# Crystals of space group R3m: basal-plane phonon-limited resistivity at 300 K and lattice parameter a

Using the unnamed code with PBEsol, the basal-plane phonon-limited resistivity at 300 K and lattice parameter a were calculated for 18 crystals of space group R3m, and the results are collected in the table below.

| crystal | basal-plane phonon-limited resistivity at 300 K (μΩ cm) | a (Å) |
|---|---|---|
| AlInSbN | 37.07 | 3.877 |
| HfTaVC2 | 49.71 | 3.107 |
| Ta2AlC | 9.43 | 3.060 |
| ZrNbCN | 19.25 | 3.185 |
| HfTiCN | 13.66 | 3.126 |
| Zr2CN | 22.44 | 3.529 |
| TiVCN | 27.29 | 2.944 |
| Ti2InN | 25.61 | 3.043 |
| TiNbCN | 15.51 | 3.061 |
| TiTaCN | 12.66 | 3.064 |
| ZrTiN2 | 25.28 | 3.354 |
| ZrTiC | 19.06 | 3.186 |
| Nb2GaC | 12.95 | 3.098 |
| ZrHfCN | 10.92 | 3.242 |
| Ti2AlC | 9.63 | 3.032 |
| Ti2AlN | 14.62 | 2.955 |
| NbVCN | 44.62 | 3.031 |
| Hf2InC | 8.67 | 3.281 |

Among these crystals, the basal-plane phonon-limited resistivity at 300 K is highest for HfTaVC2 (49.71 μΩ cm) and lowest for Hf2InC (8.67 μΩ cm). No clear tendency links the lattice parameter a to the basal-plane phonon-limited resistivity at 300 K in these results. Taking only the 3 crystals that contain vanadium, the mean basal-plane phonon-limited resistivity at 300 K comes out as 40.54 μΩ cm, compared with 17.12 μΩ cm for the remaining ones.